Calculated band gap, formation energy and maximum zone-centre phonon frequency without LO shift for crystals that contain lanthanum

With PBE in VASP, the band gap, formation energy and maximum zone-centre phonon frequency without LO shift were calculated for 12 crystals that contain lanthanum. The results are listed in the table. As a rule, band gaps from PBE are smaller than measured ones.

| crystal | band gap (eV) | formation energy (eV/atom) | max. phonon at Γ, no LO shift (cm⁻¹) |
|---|---|---|---|
| LaAl2BiO6 (R32) | 2.689 | −2.691 | 709 |
| La5In3 (P6_3/mcm) | 0.000 | −0.368 | 115 |
| BaLaGaO4 (I4mm) | 3.086 | −2.628 | 552 |
| Li2LaCd (Heusler) | 0.000 | −0.102 | 279 |
| LaTiBiO6 (P312) | 1.636 | −2.343 | 611 |
| NaLaSn2O6 (Fm-3m) | 1.299 | −1.996 | 813 |
| Li3La (P4/mmm) | 0.000 | 0.272 | 293 |
| LaIrPb3 (I4mm) | 0.000 | −0.199 | 167 |
| LaNiIrAs2 (P4/nmm) | 0.000 | −0.833 | 250 |
| LaAl3Cu (I4mm) | 0.000 | −0.487 | 321 |
| La4SbAs3 (Pm-3m) | 0.000 | −1.463 | 151 |
| LaMgBiSb (P4/nmm) | 0.000 | −0.705 | 227 |

A tendency is seen between band gap and maximum zone-centre phonon frequency without LO shift. Where the band gap is larger, the maximum zone-centre phonon frequency without LO shift is mostly higher too. One exception is BaLaGaO4 compared with NaLaSn2O6: BaLaGaO4 has the larger band gap of the two (3.086 eV against 1.299 eV), yet its maximum zone-centre phonon frequency without LO shift is lower (552 cm⁻¹ against 813 cm⁻¹). At the top of the range in maximum zone-centre phonon frequency without LO shift stands NaLaSn2O6, with 813 cm⁻¹. At the bottom stands La5In3, with 115 cm⁻¹.